Table of mean nearest-neighbour distance and lattice parameter c, crystals of space group Pmn2_1 that contain nitrogen

This table covers 15 crystals of space group Pmn2_1 that contain nitrogen. The columns give mean nearest-neighbour distance and lattice parameter c, calculated with PBEsol in Quantum ESPRESSO. The column for mean atomic mass is not a result of the calculations. It is taken from the formula.

```json
[
  {"crystal": "SiCN2", "mean atomic mass (u)": 17, "mean nearest-neighbour distance (Å)": 1.532, "c (Å)": 6.1531},
  {"crystal": "AlBN2", "mean atomic mass (u)": 16, "mean nearest-neighbour distance (Å)": 1.636, "c (Å)": 4.5016},
  {"crystal": "GaAlN2", "mean atomic mass (u)": 31, "mean nearest-neighbour distance (Å)": 1.903, "c (Å)": 5.0955},
  {"crystal": "TiSiN", "mean atomic mass (u)": 30, "mean nearest-neighbour distance (Å)": 1.913, "c (Å)": 5.0713},
  {"crystal": "InAlN2", "mean atomic mass (u)": 42, "mean nearest-neighbour distance (Å)": 1.948, "c (Å)": 5.2871},
  {"crystal": "TaWN2", "mean atomic mass (u)": 98, "mean nearest-neighbour distance (Å)": 1.972, "c (Å)": 6.1839},
  {"crystal": "NbHN", "mean atomic mass (u)": 36, "mean nearest-neighbour distance (Å)": 1.980, "c (Å)": 4.7400},
  {"crystal": "ScGaN2", "mean atomic mass (u)": 36, "mean nearest-neighbour distance (Å)": 1.981, "c (Å)": 5.1248},
  {"crystal": "NbNF", "mean atomic mass (u)": 42, "mean nearest-neighbour distance (Å)": 1.981, "c (Å)": 4.7342},
  {"crystal": "Ga2PN", "mean atomic mass (u)": 46, "mean nearest-neighbour distance (Å)": 2.055, "c (Å)": 5.6980},
  {"crystal": "NbNCl", "mean atomic mass (u)": 47, "mean nearest-neighbour distance (Å)": 2.077, "c (Å)": 5.0036},
  {"crystal": "HfTiN", "mean atomic mass (u)": 80, "mean nearest-neighbour distance (Å)": 2.123, "c (Å)": 5.0692},
  {"crystal": "NbBrN", "mean atomic mass (u)": 62, "mean nearest-neighbour distance (Å)": 2.130, "c (Å)": 4.9579},
  {"crystal": "ZrTiN", "mean atomic mass (u)": 51, "mean nearest-neighbour distance (Å)": 2.130, "c (Å)": 5.1333},
  {"crystal": "Ca6AsPN2", "mean atomic mass (u)": 37, "mean nearest-neighbour distance (Å)": 2.496, "c (Å)": 6.6029}
]
```

The mean atomic mass varies without clear relation to the lattice parameter c. For TiSiN and HfTiN, the lattice parameter c is close: 5.0713 Å and 5.0692 Å. The mean atomic mass, however, is 30 u for TiSiN and 80 u for HfTiN.